Calculated values of static permittivity and shear modulus are reported here for 14 crystals that contain lithium. All calculations used PBE as implemented in the unnamed plane-wave code.

```
crystal	static relative permittivity	shear modulus (GPa)
Li2TiF6 (P4_2/mnm)	10.9	27
Li2SnF6 (P-31m)	7.9	33
LiAgCl2 (Pmn2_1)	6.1	6
Li2CdSiS4 (I-4)	7.9	18
Li3AgBrCl3 (I4mm)	13.5	10
Li3PSe2S2 (Fmm2)	10.4	8
Na7LiSe4 (P-43m)	8.8	14
Li2BiAsF12 (P-1)	7.2	11
Li2CdSiTe4 (I-4)	9.6	11
Na3Li5Se4 (P-43m)	10.3	10
LiAlO2 (R-3m)	12.7	99
K2Li2GeSe4 (Fddd)	14.0	10
LiAgH2 (Pmn2_1)	9.2	22
Li2CdGeSe4 (I-42m)	9.5	14
```

The highest static permittivity in the table belongs to K2Li2GeSe4 (14.0), the lowest to LiAgCl2 (6.1). Within this set, static permittivity does not follow shear modulus in any clear way.